# Table of lattice parameter c, mean nearest-neighbour distance and lattice parameter b for crystals of space group C222

The 7 crystals of space group C222 in the table are listed with their lattice parameter c, mean nearest-neighbour distance and lattice parameter b. These were obtained from calculations with SCAN+rVV10 in VASP 6.6.1. The mean atomic mass is not a calculated result. It follows from the formula.

```
crystal         c (Å)  mean nearest-neighbour distance (Å)  mean atomic mass (u)    b (Å)
Ti3SnO8        5.3934                                 1.94                 32.53   9.9064
TiSn3O8        5.5458                                 2.00                 44.33  10.1843
Ti3TaSi8       4.7881                                 2.52                 45.77   8.5080
Ti2TaSi6       6.5383                                 2.55                 49.47   8.1670
Ti2WSi6        6.4654                                 2.53                 49.79   8.1065
TiTa3Si8       4.7573                                 2.53                 67.95   8.5861
Sr2TiTaNi2As4  5.5757                                 2.63                 82.11  12.9230
```

The mean atomic mass and the mean nearest-neighbour distance tend to rise together. An exception: TiTa3Si8, with a higher mean atomic mass than Ti2TaSi6 (67.95 u against 49.47 u), has a mean nearest-neighbour distance of 2.53 Å, which is smaller than the 2.55 Å of Ti2TaSi6. The largest mean nearest-neighbour distance belongs to Sr2TiTaNi2As4 (2.63 Å), the smallest mean nearest-neighbour distance to Ti3SnO8 (1.94 Å).